The data set covers 7 crystals of space group Pnnm. For each of them the table gives the bulk modulus, lattice parameter c, shear modulus and density, calculated with MACE-MPA-0+D3(BJ) in MACE.

```
crystal    bulk modulus (GPa)   c (Å)  shear modulus (GPa)  density (g/cm³)
La4Te3N2                48.71  4.1901                21.90             6.11
AlInCu2O4              149.29  3.0752                51.95             5.77
RuAs2                  185.18  2.9890               113.76             8.37
AlHO2                  222.68  2.8495               156.11             3.56
AlGaCu2O4              160.42  2.9267                62.90             5.63
La4N2O3                 90.11  3.7203                28.73             6.81
OsAs2                  217.80  3.0004               138.54            11.23
```

In this table AlHO2 reaches the highest bulk modulus, 222.68 GPa, while La4Te3N2 has the lowest bulk modulus, 48.71 GPa. The order by shear modulus and the order by bulk modulus are identical for every crystal in this table.